Here we look at 15 crystals that contain germanium. For each one, the table gives the minimum direct gap and mean nearest-neighbour distance as calculated with LDA using SIESTA 5.4.2.

| crystal | structure | minimum direct gap (eV) | mean nearest-neighbour distance (Å) |
|---|---|---|---|
| Sc2Ge2Te5 | P-3m1 | 0.640 | 2.877 |
| Cs2Ge2Br3Cl3 | Cm | 0.174 | 2.804 |
| GeSnSe2 | Pmn2_1 | 0.819 | 2.694 |
| GeSnSeS | Pm | 0.675 | 2.603 |
| SiGe | P-6m2 | 0.643 | 2.382 |
| Si7Ge | Amm2 | 0.540 | 2.353 |
| Ba2HfGeO6 | P4/mmm | 1.774 | 2.126 |
| HfGeO4 | Cmmm | 1.409 | 1.935 |
| TiGe3O8 | Immm | 1.489 | 1.896 |
| MgGeN2 | P3m1 | 0.198 | 1.876 |
| Si3Ge2SnN8 | C2/m | 1.111 | 1.854 |
| SiGe2SnO8 | Cmmm | 1.668 | 1.850 |
| SiGe3O8 | Immm | 2.077 | 1.823 |
| Si3Ge3N8 | Pm | 3.635 | 1.765 |
| GeO2 | P6_3/mmc | 2.404 | 1.723 |

As a general pattern, the minimum direct gap tends to be smaller where the mean nearest-neighbour distance is larger. Some crystals may not follow it. Exceptions do occur, such as GeSnSe2 compared with MgGeN2. With 2.694 Å against 1.876 Å, GeSnSe2 has the larger mean nearest-neighbour distance, but its minimum direct gap (0.819 eV) is larger than that of MgGeN2 (0.198 eV). Among these crystals, Sc2Ge2Te5 has the largest mean nearest-neighbour distance (2.877 Å). The smallest value, 1.723 Å, is found for GeO2. Even with almost the same mean nearest-neighbour distance, 1.876 Å for MgGeN2 and 1.850 Å for SiGe2SnO8, these two crystals differ clearly in minimum direct gap, at 0.198 eV and 1.668 eV.